# Films that contain sulfur: band gap and electron affinity

The band gap and electron affinity of 9 films that contain sulfur were computed with revTPSS in VASP 6.6.1. The table collects the results. Before these calculations, the structures were relaxed with r2SCAN.

```
crystal       crystal structure    film  band gap (eV)  electron affinity (eV)
Cd2SeS(100)              Pmn2_1   6.4 Å           1.80                    3.97
PbSO3(010)               P2_1/m  10.6 Å           3.26                    2.84
CdHgS2(100)              Pmn2_1  12.7 Å           1.25                    4.48
Cd3Se2S(010)             Cmc2_1  11.0 Å           1.43                    4.38
TiSnS4(110)                Imma   5.0 Å           1.03                    5.07
PbS(001)              rock salt   6.0 Å           1.84                    2.67
Pb5SeS4(100)               C2/m  12.3 Å           1.08                    3.75
Pb3Se2S(001)               Immm  19.2 Å           0.31                    4.18
SrS(001)              rock salt  17.9 Å           2.53                    2.02
```

There is a tendency for the band gap to decrease as the electron affinity increases. For CdHgS2(100) and Pb3Se2S(001) the order is not as expected. CdHgS2(100) has a larger electron affinity (4.48 eV against 4.18 eV) and a larger band gap (1.25 eV against 0.31 eV). Cd3Se2S(010) and Pb5SeS4(100) likewise depart from the trend. Of the two, Cd3Se2S(010) has the larger electron affinity (4.38 eV and 3.75 eV). The band gap of Cd3Se2S(010) (1.43 eV) is nonetheless larger than that of Pb5SeS4(100) (1.08 eV). The 3 crystals that contain cadmium have a mean electron affinity of 4.28 eV. The others have a mean of 3.42 eV. The electron affinity is largest for TiSnS4(110) and smallest for SrS(001).